What follows is a table of 16 point defects in crystals that contain arsenic. For each, the distance to the site's neighbours and change in volume per atom come from calculations with PBE, carried out in GPAW.

| crystal | crystal structure | defect | mean distance to neighbours (Å) | change in volume (%) |
|---|---|---|---|---|
| AlGaInAs3 | P3m1 | B-doped, cell of 24 atoms | 2.221 | −3.61 |
| Ga5InAs6 | Cm | 20% Fe | 2.403 | −1.90 |
| Al2AsP | P3m1 | Zn-doped, cell of 36 atoms | 2.440 | −0.17 |
| GaAs | wurtzite | Mn-doped, cell of 36 atoms | 2.464 | −0.18 |
| AlGa2As3 | Cm | 25% Zn, −1.6% biaxial strain in the (10-10) plane | 2.471 | −0.15 |
| PtAs2 | Pa-3 | 3.12% S | 2.481 | 0.13 |
| CaZn2As2 | P-3m1 | Al-doped, cell of 30 atoms | 2.520 | 1.05 |
| GaInAs2 | P3m1 | Ge-doped, cell of 36 atoms | 2.541 | −0.01 |
| Ga4CdAs4Se | R3m | Ge-doped, cell of 30 atoms | 2.542 | 1.15 |
| Cu3AsS4 | Pmn2_1 | Cl-doped, cell of 32 atoms | 2.544 | 1.41 |
| In2BAs2P | I-4m2 | Zn-doped, cell of 30 atoms | 2.576 | 2.43 |
| Al3In3As5P | P3m1 | Ge-doped, cell of 36 atoms | 2.578 | 0.98 |
| In4As3P | P-43m | Si-doped, cell of 32 atoms | 2.589 | −0.28 |
| Al2GaSb2As | P3m1 | Te-doped, cell of 24 atoms | 2.763 | 1.28 |
| In2AsP | P2_13 | 12.5% Te | 2.961 | 2.86 |
| SnAs | rock salt | 12.5% Sb | 2.985 | 2.68 |

The largest distance to the site's neighbours belongs to SnAs with 12.5% Sb (2.985 Å), while B-doped AlGaInAs3 has the smallest (2.221 Å). The change in volume per atom and the distance to the site's neighbours are broadly linked, in that crystals with a larger change in volume per atom mostly show a larger distance to the site's neighbours. One exception is Al-doped CaZn2As2. Its change in volume per atom of 1.05 % is larger than the −0.28 % of Si-doped In4As3P, but its distance to the site's neighbours, at 2.520 Å, is smaller than that of Si-doped In4As3P, at 2.589 Å.